Computed outward shift of the neighbours, density of states near the Fermi level and defect formation energy for point defects in crystals that contain ruthenium

For 13 point defects in crystals that contain ruthenium, the outward shift of the neighbours, density of states near the Fermi level and defect formation energy given here were obtained from PBEsol calculations carried out with the unnamed code.

| crystal | crystal structure | defect | mean outward shift of neighbours (Å) | DOS within 0.4 eV of the Fermi level (states/eV per atom) | defect formation energy (eV) |
|---|---|---|---|---|---|
| ThRu2Ge2 | I4/mmm | Ru vacancy, cell of 24 atoms | -0.239 | 0.551 | 1.397 |
| Ru2WN3 | P3m1 | Ru vacancy (site 1 of 4), cell of 47 atoms | -0.206 | 0.532 | 1.425 |
| Ga4Ru3 | C2/m | Ga vacancy (6-fold site), cell of 34 atoms | -0.077 | 0.733 | 2.139 |
| Al2NiRu | Heusler | Ru vacancy, cell of 31 atoms | -0.068 | 0.335 | 0.784 |
| CoNi2RuGe4 | Pm | Co vacancy (site 2 of 2), cell of 31 atoms | -0.059 | 0.418 | 1.119 |
| SrRuO3 | Cmcm | O vacancy (5-fold site), cell of 29 atoms | -0.038 | 0.619 | 3.632 |
| Al3CoRhRu | Amm2 | Al vacancy (next to 2 Co, 4 Rh and 2 Ru), cell of 23 atoms | -0.035 | 0.590 | 4.220 |
| PtRu3 | Imm2 | Ru-on-Pt antisite, cell of 36 atoms | -0.025 | 1.041 | -0.232 |
| ThRu2 | I4_1/amd | Ru vacancy, +1% biaxial strain in the (001) plane, cell of 23 atoms | -0.025 | 1.120 | 1.279 |
| Ti5Ru4W | P4/mmm | Ti vacancy (site 1 of 3), cell of 39 atoms | -0.002 | 0.596 | 4.376 |
| Ba2RuPbO6 | I4/m | O vacancy (6-fold site), cell of 29 atoms | 0.012 | 0.274 | 2.022 |
| ZnPdRuPb | P4mm | Pd-on-Zn antisite, cell of 32 atoms | 0.018 | 0.539 | 0.675 |
| ZrRu | CsCl type | Zr-on-Ru antisite, cell of 32 atoms | 0.052 | 0.496 | 0.976 |

No evident connection between the defect formation energy and the density of states near the Fermi level emerges from these data. The density of states near the Fermi level ranges from 0.274 states/eV per atom for the O vacancy in Ba2RuPbO6 up to 1.120 states/eV per atom for the Ru vacancy in ThRu2.

The defects are neutral, and their energies refer to atoms exchanged with the pure elements.